## Computed values of degree of spin polarisation near the Fermi level and net spin moment per atom for crystals with the Heusler structure that contain nickel

The following table holds calculated degree of spin polarisation near the Fermi level and net spin moment per atom for 6 crystals with the Heusler structure that contain nickel. The calculations used r2SCAN and were run in GPAW. The crystal structures had been relaxed beforehand with PBEsol.

```
crystal  degree of spin polarisation (%)  net moment per atom (μB)
FeCoNi2                            70.55                     1.581
MnInNi2                            48.84                     1.178
MnGaNi2                            49.39                     1.171
MnNi2Sn                            24.15                     1.095
MnNi2Sb                            14.54                     1.049
MnNi2Si                            25.84                     1.049
```

In most cases, where the net spin moment per atom is larger, the degree of spin polarisation near the Fermi level is higher too. MnInNi2 and MnGaNi2 depart from this pattern. The net spin moment per atom is larger for MnInNi2 (1.178 μB) than for MnGaNi2 (1.171 μB), yet the degree of spin polarisation near the Fermi level of MnInNi2, at 48.84 %, is lower than the 49.39 % found for MnGaNi2.